# Point defects in crystals that contain hafnium: maximum gap near the Fermi level and maximum atomic spin moment

Recorded below are the maximum gap near the Fermi level and maximum atomic spin moment of 6 point defects in crystals that contain hafnium. Every value was calculated with B3LYP using VASP. The structures used here come from an earlier relaxation carried out with r2SCAN.

| crystal | crystal structure | defect | max. gap near the Fermi level (eV) | max. spin moment of an atom (μB) |
|---|---|---|---|---|
| HfTiAl4O10 | Amm2 | 5% N | 2.579 | 0.53 |
| Mg4HfTiO8 | P222_1 | Mg vacancy (site 2 of 3), cell of 27 atoms | 3.007 | 0.55 |
| ZrHfO4 | Pc | La-doped, cell of 24 atoms | 3.884 | 0.55 |
| HfSn3O8 | C222 | 12.5% N | 3.136 | 0.63 |
| HfVO4 | Pmn2_1 | Bi-doped, cell of 24 atoms | 2.236 | 1.01 |
| HfTiO4 | I-4m2 | Hf vacancy, cell of 29 atoms | 2.686 | 1.23 |

Of the crystals in the table, La-doped ZrHfO4 has the largest maximum gap near the Fermi level, at 3.884 eV, and Bi-doped HfVO4 the smallest, at 2.236 eV. Whether the maximum atomic spin moment is high or low tells little about the maximum gap near the Fermi level of these crystals.